This table holds calculated ionisation energy, electron affinity and band gap for 8 films that contain phosphorus, obtained with PBE+D3(BJ) in GPAW. The geometries used here came from an earlier relaxation with PBEsol.

```
crystal,crystal structure,film,ionisation energy (eV),electron affinity (eV),band gap (eV)
GaInP2(11-20),R3m,4.0 Å,5.4,3.514,1.912
AlInAsP(11-20),R3m,16.3 Å,4.9,3.952,0.923
BiP(11-20),R3m,12.2 Å,4.3,4.116,0.167
NaPF6(001),Fm-3m,3.9 Å,9.1,2.017,7.083
Al2PN(11-20),R3m,3.4 Å,5.7,2.948,2.792
CdSiP2(11-20),R3m,7.8 Å,5.1,4.617,0.527
Al2GaAs2P(11-20),P3m1,7.9 Å,5.3,4.213,1.127
GaTlAsP(11-20),R3m,4.1 Å,5.2,3.941,1.231
```

Where the ionisation energy was higher, the band gap was usually larger too. CdSiP2(11-20) and AlInAsP(11-20) went against this. CdSiP2(11-20) had the higher ionisation energy, 5.1 eV against 4.9 eV, but its band gap, 0.527 eV, was smaller than the 0.923 eV of AlInAsP(11-20). NaPF6(001) had the highest ionisation energy, 9.1 eV, and BiP(11-20) the lowest, 4.3 eV.